### Crystals that contain iron: elastic constant C33, Young's modulus, elastic constant C44 and density

Calculated elastic constant C33, Young's modulus, elastic constant C44 and density (method MACE-MPA-0, code MACE) are tabulated for 11 crystals that contain iron.

| crystal | structure | C33 (GPa) | Young's modulus (GPa) | C44 (GPa) | density (g/cm³) |
|---|---|---|---|---|---|
| MnFeNi9Pt | P4mm | 290 | 250 | 126.56 | 9.94 |
| Ta2FeRu | P4/mmm | 279 | 179 | 78.52 | 14.28 |
| FeNi2 | CdI2 type | 354 | 220 | 76.31 | 8.50 |
| Cr3Ga2Fe3C2 | P-4m2 | 306 | 218 | 68.67 | 7.22 |
| La2Al8Fe | P4/mmm | 153 | 140 | 60.15 | 4.20 |
| MnFe2Co | R-3m | 317 | 128 | 48.73 | 8.39 |
| Fe3Co4Ni2Si3 | P-3m1 | 395 | 139 | 47.33 | 7.50 |
| Fe2Co2Ni | R3m | 330 | 130 | 43.23 | 8.36 |
| ScFeBi2O6 | R-3 | 129 | 131 | 42.36 | 7.47 |
| MnFeSi | P6_3/mmc | 232 | 170 | 37.36 | 6.78 |
| NaLiFe2Sb2 | P4mm | 49 | 26 | 8.09 | 5.20 |

Ta2FeRu has the highest density in the table (14.28 g/cm³), and La2Al8Fe has the lowest density (4.20 g/cm³). Crystals with a higher elastic constant C44 tend to have a higher density as well. La2Al8Fe and ScFeBi2O6 do not follow this: La2Al8Fe has the higher elastic constant C44 (60.15 GPa against 42.36 GPa), but its density is lower (4.20 g/cm³ against 7.47 g/cm³).